GPAW 26.7.0 calculations with PBEsol gave the effective hole mass, volume per atom and effective electron mass of the 10 crystals that contain tellurium tabulated below.

```
crystal         structure  hole mass (mₑ)  volume per atom (Å³)  electron mass (mₑ)
ZnTe               P6_3mc             0.2                27.740               0.087
Zn4TeSe2S              Cm             0.3                22.780               0.112
Cd4Te3Se            P-43m             0.1                32.326               0.048
P2Te2O9                Cc             2.4                13.223               2.321
Li2Ga2TeS3             C2             0.5                22.122               0.308
TiRuTe       half-Heusler             0.6                18.514               0.623
Cd4Te2SeS           P-42m             0.1                29.892               0.054
Ba2LaAg5Te6          C2/m             0.3                29.415               0.491
Zn3CdTeSe3            R3m             0.2                25.022               0.078
TaAu3Te2Se2          Cmm2             0.3                28.564               0.235
```

Crystals with a larger effective hole mass mostly have a smaller volume per atom. Against this, Ba2LaAg5Te6 has a larger effective hole mass than Zn3CdTeSe3 (0.3 mₑ against 0.2 mₑ) but a larger volume per atom (29.415 Å³ against 25.022 Å³). The volume per atom averages 29.080 Å³ among the 3 crystals that contain cadmium and 23.194 Å³ among the others. Of these crystals, Cd4Te3Se has the largest volume per atom, at 32.326 Å³, and P2Te2O9 the smallest volume per atom, at 13.223 Å³.